## Crystals of space group P4/mmm that contain chlorine compared by volume per atom, band gap and density

For 9 crystals of space group P4/mmm that contain chlorine, the following table gives the volume per atom, band gap and density as calculated with r2SCAN in the unnamed code.

```
crystal     volume per atom (Å³)  band gap (eV)  density (g/cm³)
Li6BrClO2                   11.9            5.4              2.6
Cs2ICl                      52.2            4.7              3.4
CsKICl                      47.3            4.5              2.9
K2PtCl4                     29.2            2.2              3.4
K2PdCl4                     29.2            1.7              2.6
Ag2BrCl                     22.8            1.2              6.0
Cd2AgCCl                    18.4            1.0              6.9
Cs2AuSbCl6                  31.5            0.0              4.2
MgZr2N3Cl                   13.8            0.0              4.9
```

On the whole, crystals with a higher density have a smaller band gap, though not every pair follows this. Not all crystals follow this pattern. The density is higher for Cs2ICl (3.4 g/cm³) than for K2PdCl4 (2.6 g/cm³), whereas the band gap of Cs2ICl (4.7 eV) is larger than that of K2PdCl4 (1.7 eV).